Below are 14 crystals of three elements. For each, mean nearest-neighbour distance, minimum optical phonon frequency and effective electron mass were calculated with rev-vdW-DF2, using VASP 6.6.1.

| crystal | structure | mean nearest-neighbour distance (Å) | min. optical phonon at Γ (cm⁻¹) | electron mass (mₑ) |
|---|---|---|---|---|
| BaSnO2 | P4/nmm | 2.4065 | -150.4 | 0.87 |
| SnPbO2 | P4mm | 2.2585 | 97.7 | 0.29 |
| B3PN2 | Cm | 1.5471 | 301.1 | 0.41 |
| LiAsO2 | P4mm | 1.9268 | -131.2 | 0.49 |
| SnPbBr4 | R-3m | 3.0354 | 16.1 | 0.42 |
| SiCO4 | Cmmm | 1.6354 | -680.9 | 0.44 |
| LiSbO2 | P4mm | 1.9965 | 246.7 | 0.89 |
| ScInN2 | R-3m | 2.2757 | 132.1 | 0.71 |
| NbBO4 | Cmmm | 1.6062 | -637.0 | 0.77 |
| GeSiC2 | P-6m2 | 1.8290 | 46.2 | 0.43 |
| Zr2HfS6 | P-3m1 | 2.5401 | 23.0 | 0.61 |
| HfGeO4 | P-4m2 | 1.9508 | -55.2 | 0.25 |
| MgCdO2 | P4/nmm | 2.1264 | 79.6 | 0.22 |
| Sn2AsBr | Pmn2_1 | 2.7870 | 30.3 | 0.22 |

Here the minimum optical phonon frequency says little about the effective electron mass. No clear trend is seen.

Phonon frequencies are listed in the table. A negative value marks an imaginary frequency. An imaginary frequency means that the structure is not stable in this form.